Crystals of space group Cm that contain sulfur, computed band gaps

The table below lists the band gaps of 7 crystals of space group Cm that contain sulfur, calculated with evGW0@r2SCAN in VASP. Structural relaxation was carried out separately, with r2SCAN, before the present calculations. The mean atomic mass is not a product of the calculations. It is fixed by the chemical formula.

| crystal | mean atomic mass (u) | band gap (eV) |
|---|---|---|
| GaAgHg2Se3S | 105.97 | 0.5 |
| ZnAu2SnSe3S | 105.88 | 0.5 |
| NaGaHg2Se3S | 95.36 | 1.2 |
| ZnAg2SnSe3S | 83.60 | 0.7 |
| Cu2HgSiSe3S | 78.09 | 0.7 |
| Pb4TeSO10 | 71.78 | 4.2 |
| Cu2HgSiSeS3 | 66.36 | 1.1 |

In most cases, a crystal with a higher mean atomic mass has a smaller band gap. NaGaHg2Se3S and Cu2HgSiSe3S run against this tendency. NaGaHg2Se3S has the higher mean atomic mass of the two (95.36 u against 78.09 u), yet its band gap is larger (1.2 eV against 0.7 eV).